## Crystals of the Cu3Au type compared by density, lattice parameter a and bulk modulus

For 6 crystals of the Cu3Au type, the density, lattice parameter a and bulk modulus given here were computed with r2SCAN+SOC, using the unnamed code. No calculation lies behind the mean atomic mass, which is determined by the composition given in the formula.

| crystal | density (g/cm³) | a (Å) | mean atomic mass (u) | bulk modulus (GPa) |
|---|---|---|---|---|
| TiPd3 | 10.33 | 3.8931 | 91.8 | 198.3 |
| LaPd3 | 10.26 | 4.2011 | 114.5 | 118.8 |
| LaIn3 | 7.42 | 4.7653 | 120.8 | 55.0 |
| LuIn3 | 9.11 | 4.5573 | 129.9 | 62.5 |
| ZrIr3 | 17.92 | 3.9553 | 167.0 | 288.1 |
| TaIr3 | 21.24 | 3.8978 | 189.4 | 348.3 |

Without exception, the ranking by density matches the ranking by bulk modulus. The bulk modulus ranges from 55.0 GPa for LaIn3 to 348.3 GPa for TaIr3.